**Films with (100) faces: electron affinity, minimum direct gap and mean nearest-neighbour distance**

The following 14 films with (100) faces were calculated with PBE, using VASP. For each crystal the table shows the electron affinity, minimum direct gap and mean nearest-neighbour distance.

| crystal | crystal structure | film | electron affinity (eV) | minimum direct gap (eV) | mean nearest-neighbour distance (Å) |
|---|---|---|---|---|---|
| KMgSb(100) | P4/nmm | 4.8 Å | 2.02 | 1.085 | 3.007 |
| MgHg2Te2Se(100) | I-4m2 | 4.6 Å | 4.20 | 1.221 | 2.705 |
| In5AsP4(100) | Imm2 | 8.5 Å | 4.03 | 1.124 | 2.565 |
| GaIn2As3(100) | Imm2 | 8.5 Å | 4.05 | 0.864 | 2.545 |
| Al2InAs2P(100) | Imm2 | 6.1 Å | 4.83 | 0.715 | 2.462 |
| Al6Ga4As5P5(100) | – | 8 Å, P at the surface | 4.13 | 1.273 | 2.394 |
| Mg2Zn3O5(100) | C2/m | 10.2 Å | 3.98 | 1.616 | 2.076 |
| CsLiTeO4(100) | I-4 | 15.1 Å | 4.16 | 2.582 | 2.027 |
| LiAgF2(100) | Pmn2_1 | 7.8 Å | 4.68 | 1.744 | 1.957 |
| ScGaO3(100) | Pnma | 5.4 Å | 3.46 | 2.393 | 1.913 |
| ZrTiO4(100) | I-4m2 | 5.9 Å | 4.06 | 2.766 | 1.908 |
| TaNbO5(100) | Pmn2_1 | 5.8 Å | 3.88 | 2.518 | 1.876 |
| GaAlN2(100) | Pca2_1 | 13.7 Å | 3.55 | 2.206 | 1.875 |
| MgSiO3(100) | C2/m | 10.4 Å | 3.46 | 3.079 | 1.785 |

Looking at the mean nearest-neighbour distance column, the largest value is 3.007 Å for KMgSb(100) and the smallest is 1.785 Å for MgSiO3(100). Crystals with a larger minimum direct gap mostly have a smaller mean nearest-neighbour distance, though this is a tendency and not a strict rule. The trend does not hold for MgHg2Te2Se(100) and Al2InAs2P(100). The minimum direct gap is 1.221 eV for MgHg2Te2Se(100) and 0.715 eV for Al2InAs2P(100), while the mean nearest-neighbour distance is 2.705 Å and 2.462 Å respectively, so the mean nearest-neighbour distance of MgHg2Te2Se(100) is larger.